Below are 8 crystals that contain fluorine with their elastic constant C11, Poisson's ratio and bulk modulus. All values were calculated with PET-OMat-S in UPET 0.3.1.

<table>
<tr><th>crystal</th><th>C11 (GPa)</th><th>Poisson's ratio</th><th>bulk modulus (GPa)</th></tr>
<tr><td>Ag2F (CdI2 type)</td><td>95.3</td><td>0.3894</td><td>79.5</td></tr>
<tr><td>KNiF3 (cubic perovskite)</td><td>137.9</td><td>0.2761</td><td>74.7</td></tr>
<tr><td>ZrVF6 (Fm-3m)</td><td>195.9</td><td>0.3062</td><td>71.3</td></tr>
<tr><td>SrMnF6 (Fm-3m)</td><td>127.8</td><td>0.3315</td><td>49.9</td></tr>
<tr><td>KCaF3 (cubic perovskite)</td><td>105.4</td><td>0.2774</td><td>48.2</td></tr>
<tr><td>Cs4Ni3HgF12 (R-3m)</td><td>63.5</td><td>0.3326</td><td>43.1</td></tr>
<tr><td>KF (rock salt)</td><td>60.0</td><td>0.2567</td><td>29.2</td></tr>
<tr><td>K3SF (Pm-3m)</td><td>55.0</td><td>0.2406</td><td>23.2</td></tr>
</table>

There is a general tendency for the bulk modulus to be higher where the elastic constant C11 is higher. The trend breaks down for ZrVF6 and Ag2F. Although ZrVF6 has the higher elastic constant C11 of the two (195.9 GPa and 95.3 GPa), its bulk modulus is lower than that of Ag2F (71.3 GPa and 79.5 GPa).